Results for crystals that contain ruthenium: Young's modulus and Poisson's ratio

Using UPET at the PET-OMAD-S level, I obtained the Young's modulus and Poisson's ratio of 16 crystals that contain ruthenium, as listed below.

| crystal | structure | Young's modulus (GPa) | Poisson's ratio |
|---|---|---|---|
| Al2RhRu | P4/mmm | 274.1 | 0.2678 |
| AlRu4Ge3 | Im-3m | 241.6 | 0.3124 |
| AlRu | P2_13 | 203.9 | 0.3243 |
| Sc3RhRu2 | P-3m1 | 156.8 | 0.3137 |
| Al2RuOs | P4/mmm | 270.9 | 0.2952 |
| HfPtRuSi2 | I-4m2 | 241.3 | 0.2992 |
| Ru3Si2 | P-3m1 | 185.5 | 0.3583 |
| Ti2Ru3MoSi3 | Amm2 | 239.5 | 0.3147 |
| RuSi | CsCl type | 295.8 | 0.3025 |
| Ga2Ru | Fddd | 215.1 | 0.2831 |
| Rh3Ru | Cu3Au type | 462.3 | 0.2321 |
| HfTlIrRu | F-43m | 226.3 | 0.3143 |
| AlRu2Ge | P4/mmm | 256.8 | 0.2963 |
| LuTiRu2 | Heusler | 161.6 | 0.3393 |
| TaNb3Ru4Sb4 | P-43m | 162.8 | 0.3426 |
| RuMoGe2 | P2_1 | 244.0 | 0.2862 |

The Poisson's ratio and the Young's modulus tend to move in opposite directions: where the Poisson's ratio is higher, the Young's modulus is mostly lower. The tendency does not hold for RuSi and Ga2Ru: although the Poisson's ratio of RuSi (0.3025) is higher than that of Ga2Ru (0.2831), the Young's modulus of RuSi (295.8 GPa) is higher than that of Ga2Ru (215.1 GPa). Among these crystals, the Poisson's ratio of Ru3Si2 is highest, at 0.3583, while that of Rh3Ru is lowest, at 0.2321.

A calculation of this type does not tell me whether a crystal can be made, and some of those listed exist only on paper.